**Crystals that contain aluminium: calculated longitudinal speed of sound, Debye temperature and bulk modulus**

Here we gather the calculated longitudinal speed of sound, Debye temperature and bulk modulus of 8 crystals that contain aluminium. Every value was obtained with SevenNet-l3i5 using SevenNet.

\begin{tabular}{lrrrr}
\hline
crystal & structure & longitudinal speed of sound (km/s) & elastic Debye temperature (K) & bulk modulus (GPa) \\
\hline
Al2GaCd3Bi3Te3 & Cm & 2.94 & 141.20 & 35.5 \\
AlGa3Ag4Te8 & C2 & 3.20 & 162.36 & 39.2 \\
Y6Al2O & Fm-3m & 4.25 & 238.73 & 56.7 \\
Al6CoCu2Ag & P3m1 & 5.55 & 354.49 & 106.0 \\
Al4CuRh & I422 & 5.45 & 283.44 & 119.8 \\
Al2NiCu2 & R3m & 5.84 & 391.40 & 150.7 \\
Ti3AlN2 & P6\_3/mmc & 8.41 & 669.30 & 194.0 \\
CrAlFe2 & Heusler & 6.31 & 434.78 & 197.8 \\
\hline
\end{tabular}

Here the Debye temperature and the longitudinal speed of sound rank the crystals identically: whichever property we sort by, the sequence is the same.